## Crystals that contain magnesium: band gap and mean nearest-neighbour distance

The band gap and mean nearest-neighbour distance given here for 16 crystals that contain magnesium are computed values. They come from rVV10 calculations carried out with Quantum ESPRESSO. The column for mean atomic mass needs no calculation. The formula of each crystal determines it.

```json
[
  {"crystal": "LaMg (CsCl type)", "mean atomic mass (u)": 81.61, "band gap (eV)": 0.00, "mean nearest-neighbour distance (Å)": 3.43},
  {"crystal": "KMg2Ga (F-43m)", "mean atomic mass (u)": 39.36, "band gap (eV)": 0.00, "mean nearest-neighbour distance (Å)": 3.26},
  {"crystal": "Mg2Pd (antifluorite)", "mean atomic mass (u)": 51.68, "band gap (eV)": 0.00, "mean nearest-neighbour distance (Å)": 2.74},
  {"crystal": "Mg2Cu (antifluorite)", "mean atomic mass (u)": 37.39, "band gap (eV)": 0.00, "mean nearest-neighbour distance (Å)": 2.72},
  {"crystal": "Mg2Ni (antifluorite)", "mean atomic mass (u)": 35.77, "band gap (eV)": 0.00, "mean nearest-neighbour distance (Å)": 2.66},
  {"crystal": "MgHfAs2 (I-42d)", "mean atomic mass (u)": 88.16, "band gap (eV)": 1.19, "mean nearest-neighbour distance (Å)": 2.63},
  {"crystal": "MgSnS2 (P4/nmm)", "mean atomic mass (u)": 51.78, "band gap (eV)": 0.56, "mean nearest-neighbour distance (Å)": 2.62},
  {"crystal": "MgCl2 (CdI2 type)", "mean atomic mass (u)": 31.74, "band gap (eV)": 5.11, "mean nearest-neighbour distance (Å)": 2.52},
  {"crystal": "MgZnCl4 (P2/m)", "mean atomic mass (u)": 38.58, "band gap (eV)": 3.85, "mean nearest-neighbour distance (Å)": 2.51},
  {"crystal": "MgCdS2 (P-4m2)", "mean atomic mass (u)": 50.21, "band gap (eV)": 1.85, "mean nearest-neighbour distance (Å)": 2.49},
  {"crystal": "MgSiAs2 (I-42d)", "mean atomic mass (u)": 50.56, "band gap (eV)": 1.22, "mean nearest-neighbour distance (Å)": 2.46},
  {"crystal": "MgS (zinc blende)", "mean atomic mass (u)": 28.18, "band gap (eV)": 3.25, "mean nearest-neighbour distance (Å)": 2.46},
  {"crystal": "MgS (P6_3mc)", "mean atomic mass (u)": 28.18, "band gap (eV)": 3.26, "mean nearest-neighbour distance (Å)": 2.46},
  {"crystal": "MgCdO2 (P4/mmm)", "mean atomic mass (u)": 42.18, "band gap (eV)": 0.27, "mean nearest-neighbour distance (Å)": 2.30},
  {"crystal": "MgO (rock salt)", "mean atomic mass (u)": 20.15, "band gap (eV)": 4.46, "mean nearest-neighbour distance (Å)": 2.13},
  {"crystal": "CaMgC2O6 (R-3)", "mean atomic mass (u)": 18.44, "band gap (eV)": 5.00, "mean nearest-neighbour distance (Å)": 1.49}
]
```

Crystals with a larger band gap tend to have a smaller mean nearest-neighbour distance. The trend is not strict. The trend does not hold for MgCl2 and MgCdO2. MgCl2 has a larger band gap than MgCdO2 (5.11 eV and 0.27 eV). Its mean nearest-neighbour distance of 2.52 Å is still larger than the 2.30 Å of MgCdO2.